## Crystals with the zinc-blende structure: longitudinal speed of sound, density and lattice parameter a

Calculations with SevenNet-0 in SevenNet 0.13.0 gave longitudinal speed of sound, density and lattice parameter a for 6 crystals with the zinc-blende structure, as tabulated below. The mean atomic mass is not a calculated result. It follows from the formula.

| crystal | longitudinal speed of sound (km/s) | density (g/cm³) | a (Å) | mean atomic mass (u) |
|---|---|---|---|---|
| GaSb | 3.444 | 5.292 | 6.2175 | 95.7 |
| MgSe | 4.838 | 3.178 | 5.9984 | 51.6 |
| AlAs | 5.668 | 3.601 | 5.7284 | 51.0 |
| AlP | 7.415 | 2.309 | 5.5038 | 29.0 |
| ZnS | 5.334 | 3.996 | 5.4510 | 48.7 |
| AlN | 10.182 | 3.196 | 4.4001 | 20.5 |

Of all entries, AlN shows the highest longitudinal speed of sound and GaSb the lowest: 10.182 km/s against 3.444 km/s. Longitudinal speed of sound generally runs against mean atomic mass: crystals whose mean atomic mass is higher mostly have a lower longitudinal speed of sound.

AlAs and ZnS do not fit this pattern. Mean atomic mass is higher for AlAs (51.0 u against 48.7 u), while its longitudinal speed of sound is higher (5.668 km/s against 5.334 km/s). Longitudinal speed of sound decreases steadily down the group: AlN 10.182 km/s, AlP 7.415 km/s, AlAs 5.668 km/s. The 3 crystals that contain aluminium have a mean longitudinal speed of sound of 7.755 km/s. The others average 4.539 km/s.